**Computed change in volume per atom and distance to the site's neighbours for carbon-doped crystals**

All entries in the table come from r2SCAN calculations in VASP and give the change in volume per atom and distance to the site's neighbours of 6 carbon-doped crystals.

```
crystal   crystal structure                     defect  change in volume (%)  mean distance to neighbours (Å)
NbH2               fluorite  C-doped, cell of 24 atoms                 4.589                           1.9903
AlGaSbAs               Pmm2  C-doped, cell of 32 atoms                -3.903                           2.0337
Al2AsN                 P3m1  C-doped, cell of 36 atoms                -0.234                           2.0238
Ga2AsN                  R3m  C-doped, cell of 28 atoms                -0.592                           2.0549
ScAl5N6                C2/m  C-doped, cell of 36 atoms                 0.882                           2.0854
PbO2               P4_2/mnm  C-doped, cell of 24 atoms                 2.351                           2.2757
```

C-doped NbH2 sits at the bottom of the distance to the site's neighbours range with 1.9903 Å, and C-doped PbO2 at the top with 2.2757 Å. Compared across the table, distance to the site's neighbours and change in volume per atom follow no evident pattern. For C-doped AlGaSbAs and C-doped Al2AsN, the distance to the site's neighbours is almost the same, 2.0337 Å and 2.0238 Å, whereas the change in volume per atom is clearly different, -3.903 % and -0.234 %.